### Crystals of space group R32 that contain nitrogen: formation energy and lattice parameter a

We calculated formation energy and lattice parameter a for 8 crystals of space group R32 that contain nitrogen. The runs used LDA in SIESTA 5.4.2. Results are in the table. Mean atomic mass comes from the chemical formula, not from the calculations.

```
crystal  formation energy (eV/atom)  mean atomic mass (u)   a (Å)
Ta2VN3                       −1.839                 75.81  4.9353
VMo2N3                       −1.285                 47.48  4.8480
Al5InN6                      −1.470                 27.81  5.7883
YAl5N6                       −1.767                 25.65  5.8651
ScAl5N6                      −1.889                 21.99  5.7931
VW2N3                        −1.189                 76.77  4.8536
Al5BN6                       −1.660                 19.15  5.3824
Ta3CN2                       −1.364                 97.15  5.0830
```

Sorting by lattice parameter a roughly reverses the order by formation energy. A larger lattice parameter a mostly means a lower formation energy. Al5InN6 and Ta2VN3 go against this. Al5InN6 has the larger lattice parameter a (5.7883 Å against 4.9353 Å), yet its formation energy is higher: −1.470 eV/atom against −1.839 eV/atom. The lattice parameter a of Al5InN6 is 5.7883 Å, close to the 5.7931 Å of ScAl5N6. The formation energy is not close: −1.470 eV/atom for Al5InN6, −1.889 eV/atom for ScAl5N6.